The calculations used PBE+U as implemented in VASP. They were carried out for 8 crystals that contain vanadium. The table gives the resulting band gap on the k-point mesh and formation energy. Zero stands for any gap under 0.1 eV.

| crystal | structure | gap on the k-point mesh (eV) | formation energy (eV/atom) |
|---|---|---|---|
| V4Mn2Ni3O18 | P-1 | 0.74 | -1.83 |
| Na3V2SbO6 | C2/m | 0.69 | -2.10 |
| Li3V8ZnO16 | P-4m2 | 0.00 | -2.45 |
| V3WP4O20 | P2 | 0.00 | -2.47 |
| NaNbVO4 | C2 | 0.91 | -2.49 |
| K3VO3F2 | Fmm2 | 3.71 | -2.63 |
| Sr8VGe2O14 | C2 | 1.86 | -2.95 |
| Rb2VFeF8 | P2/c | 1.93 | -3.04 |

- Sorted by formation energy, the table starts with Rb2VFeF8 at -3.04 eV/atom. It ends with V4Mn2Ni3O18 at -1.83 eV/atom.
- Where the formation energy is higher, the band gap on the k-point mesh is mostly smaller.
- V4Mn2Ni3O18 and V3WP4O20 go against this tendency. V4Mn2Ni3O18 has the higher formation energy, -1.83 eV/atom against -2.47 eV/atom. Yet its band gap on the k-point mesh is larger, 0.74 eV against 0.00 eV.

These calculations do not show whether every crystal here can be made. Some of them exist only on paper.